The distance to the site's neighbours, change in volume per atom and substitution energy of point defects in crystals that contain molybdenum

Calculations with PBE+D3(BJ) in VASP give the distance to the site's neighbours, change in volume per atom and substitution energy of the 10 point defects in crystals that contain molybdenum collected in the table.

\begin{tabular}{lrrrrr}
\hline
crystal & crystal structure & defect & mean distance to neighbours (Å) & change in volume (\%) & substitution energy (eV) \\
\hline
Mo4Te3SeS4 & Cm & V-doped, cell of 24 atoms & 2.410 & -1.17 & -0.252 \\
NbW2MoSe8 & Pmm2 & Cl-doped, cell of 24 atoms & 2.472 & -1.70 & 0.295 \\
NbMo3Se4S4 & P3m1 & Br-doped, cell of 36 atoms & 2.599 & -0.44 & 0.596 \\
TiMoTe2Se2 & P-6m2 & Br-doped, −0.8\% biaxial strain in the (0001) plane, cell of 24 atoms & 2.622 & -0.29 & 0.887 \\
W3MoTe5Se3 & Pm & As-doped, cell of 24 atoms & 2.600 & -1.16 & 0.956 \\
WMoTe2S2 & P3m1 & Bi-doped, cell of 36 atoms & 2.878 & -0.11 & 1.295 \\
TaMoS4 & P-6m2 & Re-doped, cell of 24 atoms & 2.403 & -1.67 & 1.315 \\
Ti2WMoS8 & P3m1 & As-doped, cell of 36 atoms & 2.553 & -0.22 & 2.075 \\
NbW2MoS8 & P-6m2 & As-doped, cell of 36 atoms & 2.552 & 0.05 & 2.155 \\
WMo3Se2S6 & P3m1 & Sb-doped, cell of 36 atoms & 2.808 & 0.53 & 2.175 \\
\hline
\end{tabular}

- The substitution energy ranges from -0.252 eV for V-doped Mo4Te3SeS4 to 2.175 eV for Sb-doped WMo3Se2S6.
- By and large, substitution energy and change in volume per atom rise together in this table, with a higher substitution energy usually meaning a larger change in volume per atom.
- The tendency has exceptions. One is Re-doped TaMoS4, which has a higher substitution energy than Br-doped NbMo3Se4S4 (1.315 eV against 0.596 eV) but a change in volume per atom of -1.67 %, smaller than the -0.44 % of Br-doped NbMo3Se4S4.

These are neutral defects, and the energies quoted assume that atoms are exchanged with the pure elements.